We report calculated maximum shift of a host atom and outward shift of the neighbours for 11 point defects in crystals that contain indium. Calculations used PET-OMat-S+D3(BJ) in UPET.

| crystal | crystal structure | defect | max. shift of a host atom (Å) | mean outward shift of neighbours (Å) |
|---|---|---|---|---|
| Ga7InSe8 | P3m1 | Se vacancy (site 1 of 8), cell of 47 atoms | 0.364 | -0.360 |
| Al2In2AsP3 | Cm | In vacancy (site 2 of 2), +0.5% biaxial strain in the (001) plane, cell of 47 atoms | 0.562 | -0.359 |
| In4Se3S | P3m1 | Se vacancy (site 2 of 3), cell of 31 atoms | 0.301 | -0.294 |
| Ga3InAs4 | Amm2 | Ga vacancy (site 2 of 2), cell of 31 atoms | 0.301 | -0.254 |
| ScAl2In3N6 | Cm | Al-on-In antisite (site 3 of 3), cell of 36 atoms | 0.228 | -0.217 |
| GaInP2 | P3m1 | P vacancy (next to 1 Ga and 3 In), cell of 35 atoms | 0.374 | -0.200 |
| AlInSbAs | R3m | As-on-In antisite, −1.2% biaxial strain in the (0001) plane, cell of 28 atoms | 0.033 | -0.026 |
| GaInSbAs | Pmm2 | Sb-on-In antisite, cell of 32 atoms | 0.122 | 0.093 |
| AlGaIn2O6 | P-6m2 | In-on-Ga antisite, cell of 40 atoms | 0.126 | 0.122 |
| GaIn3N4 | P3m1 | In-on-Ga antisite, cell of 32 atoms | 0.154 | 0.137 |
| GaInCu2O4 | P-3m1 | Ga vacancy, cell of 31 atoms | 0.188 | 0.182 |

The Ga vacancy in GaInCu2O4 has the largest outward shift of the neighbours in the table (0.182 Å), and the Se vacancy in Ga7InSe8 has the smallest outward shift of the neighbours (-0.360 Å). A larger maximum shift of a host atom is mostly accompanied by a smaller outward shift of the neighbours. The Ga vacancy in GaInCu2O4 deviates from this trend: its maximum shift of a host atom (0.188 Å) exceeds that of the As-on-In antisite in AlInSbAs (0.033 Å), yet its outward shift of the neighbours (0.182 Å) is larger than that of the As-on-In antisite in AlInSbAs (-0.026 Å). Mean outward shift of the neighbours: -0.040 Å for the 7 crystals that contain gallium, -0.224 Å for the rest.